Here we have 15 films with (010) faces that contain boron, and for each one the table lists the net spin moment per atom, work function and density of states near the Fermi level, all calculated with PBEsol in GPAW.

| crystal | crystal structure | film | net moment per atom (μB) | work function (eV) | DOS within 0.2 eV of the Fermi level (states/eV per atom) |
|---|---|---|---|---|---|
| FeCoB(010) | Ima2 | 7.5 Å | 1.03 | 3.98 | 0.842 |
| FeNiB(010) | Ima2 | 10.0 Å | 0.78 | 4.05 | 0.783 |
| CoNiB(010) | Ima2 | 4.9 Å | 0.24 | 4.44 | 1.036 |
| Mn2GaB(010) | Pmn2_1 | 6.5 Å | 1.05 | 4.51 | 0.552 |
| CrFeB2(010) | Pmc2_1 | 12.2 Å | 0.60 | 4.61 | 0.710 |
| MnFeCo2B4(010) | – | 8 Å, Mn at the surface | 0.47 | 4.66 | 0.679 |
| Mn2Fe3Ni5B10(010) | – | 7 Å, Mn at the surface | 0.38 | 4.72 | 0.533 |
| FeCoB2(010) | Pmc2_1 | 11.7 Å | 0.34 | 4.76 | 0.731 |
| FeNiB2(010) | Amm2 | 5.7 Å | 0.20 | 4.83 | 0.532 |
| MnFeB2(010) | Pmc2_1 | 12.1 Å | 0.82 | 4.92 | 0.621 |
| Fe3Ni5Pd2B10(010) | – | 7 Å, Pd at the surface | 0.08 | 4.94 | 0.439 |
| FeB(010) | Pnma | 8.8 Å | 0.59 | 4.95 | 0.872 |
| Fe3Co2Ni5B10(010) | – | 7 Å, Co at the surface | 0.16 | 5.05 | 0.549 |
| FeCo2NiB4(010) | – | 8 Å, Ni at the surface | 0.12 | 5.17 | 0.657 |
| FeB4(010) | Pnnm | 7.9 Å | 0.05 | 5.83 | 0.324 |

Of all the crystals here, FeB4(010) gives the largest work function, 5.83 eV, and FeCoB(010) the smallest work function, 3.98 eV. Broadly, crystals with a larger net spin moment per atom have a smaller work function, though not every pair follows this. Take MnFeB2(010) and CoNiB(010), though. The net spin moment per atom of MnFeB2(010) is larger, 0.82 μB to 0.24 μB, but its work function, at 4.92 eV, is larger than the 4.44 eV of CoNiB(010).